Crystals that contain sulfur and their calculated minimum optical phonon frequency, density and Debye temperature

For 9 crystals that contain sulfur, I calculated the minimum optical phonon frequency, density and Debye temperature with PET-OMAD-S+D3(BJ), using UPET 0.3.1. The values are collected below.

| crystal | structure | min. optical phonon at Γ (cm⁻¹) | density (g/cm³) | elastic Debye temperature (K) |
|---|---|---|---|---|
| Cd5Te2Se2S | R3m | 17 | 5.821 | 166.75 |
| Mg5Te2Se2S | Imm2 | 32 | 3.483 | 199.86 |
| Zn3Te2S | P3m1 | 35 | 5.546 | 247.90 |
| Zn5TeSeS3 | Imm2 | 47 | 5.030 | 295.65 |
| BiPS4 | I-4 | 52 | 4.690 | 232.45 |
| In2Cu2SeS3 | C2 | 58 | 5.291 | 243.01 |
| ZnBeS2 | Pmc2_1 | 76 | 3.574 | 467.77 |
| Ir2SbAsS2 | P2_1 | 108 | 10.679 | 388.54 |
| Be2SeS | I-42d | 154 | 3.571 | 543.24 |

On the whole, the minimum optical phonon frequency follows the Debye temperature: where the Debye temperature is higher, the minimum optical phonon frequency is usually higher too. One departure from the trend: Zn3Te2S has a higher Debye temperature than BiPS4 (247.90 K versus 232.45 K), while its minimum optical phonon frequency is lower (35 cm⁻¹ versus 52 cm⁻¹). For the 4 crystals that contain tellurium, the Debye temperature averages 227.54 K. The remaining crystals average 375.00 K. The Debye temperature ranges from 166.75 K for Cd5Te2Se2S to 543.24 K for Be2SeS.